The mean nearest-neighbour distances in this table belong to 11 crystals that contain lithium and result from calculations with PBEsol+D3(BJ) in SIESTA. The mean atomic mass is not a result of the calculations. It follows directly from the formula.

| crystal | structure | mean nearest-neighbour distance (Å) | mean atomic mass (u) |
|---|---|---|---|
| LiC | Immm | 1.7198 | 9.5 |
| Li2O | rutile | 1.8635 | 10.0 |
| Li2O | antifluorite | 1.9694 | 10.0 |
| NaLi3O2 | Pn-3m | 2.1069 | 12.6 |
| Li8S3O | Pm-3m | 2.2177 | 14.0 |
| Li2S | antifluorite | 2.4238 | 15.3 |
| Na5Li3O4 | P-43m | 2.2247 | 16.6 |
| Na7LiO4 | P-43m | 2.2968 | 19.3 |
| Li2Se | antifluorite | 2.5388 | 31.0 |
| LiInO2 | I4_1/amd | 2.1782 | 38.4 |
| Li2Te | antifluorite | 2.7452 | 47.2 |

- The mean nearest-neighbour distance ranges from 1.7198 Å for LiC up to 2.7452 Å for Li2Te.
- Sort the table by mean atomic mass, and the mean nearest-neighbour distance mostly increases along with it.
- The tendency breaks for LiInO2 and Li2S. With 38.4 u against 15.3 u, the mean atomic mass of LiInO2 is higher, yet its mean nearest-neighbour distance (2.1782 Å) is smaller than that of Li2S (2.4238 Å).
- Go down the group in Li2O (antifluorite) 1.9694 Å, Li2S 2.4238 Å, Li2Se 2.5388 Å, Li2Te 2.7452 Å, and the mean nearest-neighbour distance increases each time.